**Formation energy and density of states near the Fermi level for a set of crystals that contain niobium**

For 8 crystals that contain niobium I computed formation energy and density of states near the Fermi level at the PBE level in VASP. The table gives the values. I derived the mean atomic mass from each formula. It is not a calculated result.

\begin{tabular}{lrrrr}
\hline
crystal & structure & formation energy (eV/atom) & mean atomic mass (u) & DOS within 0.2 eV of the Fermi level (states/eV per atom) \\
\hline
Ti2Nb & P-3m1 & 0.103 & 62.9 & 1.371 \\
TiNbAl2Ni4 & R-3m & -0.537 & 53.7 & 0.838 \\
ZrNb3Si4 & Pmm2 & -0.383 & 60.3 & 0.515 \\
Nb4AlN5 & C2/m & -1.029 & 46.9 & 0.343 \\
TiNb2MoN4 & P-6m2 & -0.975 & 48.2 & 0.512 \\
NbP & WC type & -1.024 & 61.9 & 0.269 \\
TaNbV2C4 & P4/mmm & -0.506 & 53.0 & 0.520 \\
NbCo3Rh3W & P-4m2 & -0.245 & 95.3 & 0.824 \\
\hline
\end{tabular}

- I find the highest formation energy for Ti2Nb (0.103 eV/atom) and the lowest for Nb4AlN5 (−1.029 eV/atom).
- In most cases I see a higher formation energy go along with a higher density of states near the Fermi level.
- This does not hold for TiNbAl2Ni4 and ZrNb3Si4. Although TiNbAl2Ni4 has the higher density of states near the Fermi level (0.838 states/eV per atom against 0.515 states/eV per atom), its formation energy of −0.537 eV/atom is lower than that of ZrNb3Si4, −0.383 eV/atom.
- A pair with similar density of states near the Fermi level but distinct formation energy is ZrNb3Si4 (0.515 states/eV per atom, −0.383 eV/atom) and TiNb2MoN4 (0.512 states/eV per atom, −0.975 eV/atom).